# A table of lattice parameter a and density for crystals of space group Cmm2 that contain molybdenum

This table summarizes lattice parameter a and density of 7 crystals of space group Cmm2 that contain molybdenum, as computed at the r2SCAN level with the unnamed code. Unlike the other columns, the mean atomic mass comes from the formula alone.

| crystal | a (Å) | mean atomic mass (u) | density (g/cm³) |
|---|---|---|---|
| TaWMo2 | 3.1827 | 139 | 14.3 |
| Ta2NbWMo2 | 3.2207 | 138 | 13.8 |
| NbWMo2 | 3.1815 | 117 | 12.0 |
| TaNbMo2 | 3.2076 | 116 | 11.6 |
| Ta2MoO8 | 3.7856 | 53 | 6.4 |
| Nb2MoO8 | 3.7755 | 37 | 4.4 |
| V2MoO8 | 3.6412 | 30 | 3.7 |

The largest lattice parameter a in the table belongs to Ta2MoO8 (3.7856 Å), the smallest to NbWMo2 (3.1815 Å). In general, lattice parameter a falls as density rises in this set. This does not hold for Ta2MoO8 and V2MoO8: Ta2MoO8 has the higher density (6.4 g/cm³ against 3.7 g/cm³), but its lattice parameter a is larger (3.7856 Å against 3.6412 Å). Crystals that contain oxygen (3 in total) have a mean lattice parameter a of 3.7341 Å, against 3.1981 Å for the others.